Calculated density and volume per atom for crystals of two elements

For 10 crystals of two elements, the density and volume per atom given here come from PBE calculations run in the unnamed plane-wave code. The mean atomic mass is not a calculated result but follows from the formula.

| crystal | structure | mean atomic mass (u) | density (g/cm³) | volume per atom (Å³) |
|---|---|---|---|---|
| TaBi | Imm2 | 194.96 | 9.60 | 33.71 |
| W3Si | Cu3Au type | 144.90 | 15.69 | 15.34 |
| PbS | Imm2 | 119.63 | 5.41 | 36.72 |
| Ru5Mo | P-6m2 | 100.22 | 11.79 | 14.12 |
| Ga3I | Cu3Au type | 84.02 | 5.22 | 26.71 |
| Cu5Mo | F-43m | 68.95 | 8.90 | 12.86 |
| Ga2N | C222 | 51.15 | 6.08 | 13.98 |
| YBe | P4/nmm | 48.96 | 4.13 | 19.66 |
| Ti4H | P4mm | 38.50 | 3.28 | 19.47 |
| Mg3Mn | Cu3Au type | 31.96 | 2.69 | 19.77 |

In general, the density is higher where the mean atomic mass is higher. The tendency does not hold for PbS and Cu5Mo. With a higher mean atomic mass (119.63 u against 68.95 u), PbS still has a lower density (5.41 g/cm³ against 8.90 g/cm³).

Density equals mean atomic mass over volume per atom. The atoms of PbS are heavier than those of Cu5Mo, but they occupy more room (36.72 Å³ against 12.86 Å³), so PbS is the less dense crystal. The density of W3Si, 15.69 g/cm³, is the highest density listed, while that of Mg3Mn, 2.69 g/cm³, is the lowest density.